# Mean nearest-neighbour distance and surface energy of films with (010) faces from calculation

Collected here are the mean nearest-neighbour distance and surface energy of 9 films with (010) faces. None of the values is taken from experiment, since each was obtained in a PET-MAD-S 1.6+D3(BJ) calculation with UPET.

| crystal | crystal structure | film | mean nearest-neighbour distance (Å) | surface energy (J/m²) |
|---|---|---|---|---|
| MgCd3O4(010) | Amm2 | 4.3 Å | 2.03 | 2.5 |
| CoP2(010) | P2_1/c | 11.1 Å | 2.16 | 2.0 |
| NaLi2Sc3N3Cl3(010) | Cm | 10.0 Å | 2.17 | 1.4 |
| Ga3AsP2(010) | Imm2 | 17.5 Å | 2.35 | 1.0 |
| CaC2(010) | C2/c | 4.1 Å | 1.64 | 1.0 |
| Sr3P4(010) | Fdd2 | 4.3 Å | 2.58 | 0.7 |
| AlGa3Bi2As2(010) | Cm | 10.8 Å | 2.52 | 0.6 |
| Ag2GeS3(010) | Cmc2_1 | 10.6 Å | 2.28 | 0.4 |
| PdPtTe4(010) | P2_1/c | 6.8 Å | 2.68 | 0.4 |

As a rule, though not without exceptions, the crystals with a larger mean nearest-neighbour distance are those with a lower surface energy. Not all crystals follow the trend, as Sr3P4(010) and Ag2GeS3(010) show. The mean nearest-neighbour distance is larger for Sr3P4(010) (2.58 Å versus 2.28 Å), but the surface energy of Sr3P4(010), 0.7 J/m², is higher than that of Ag2GeS3(010), 0.4 J/m².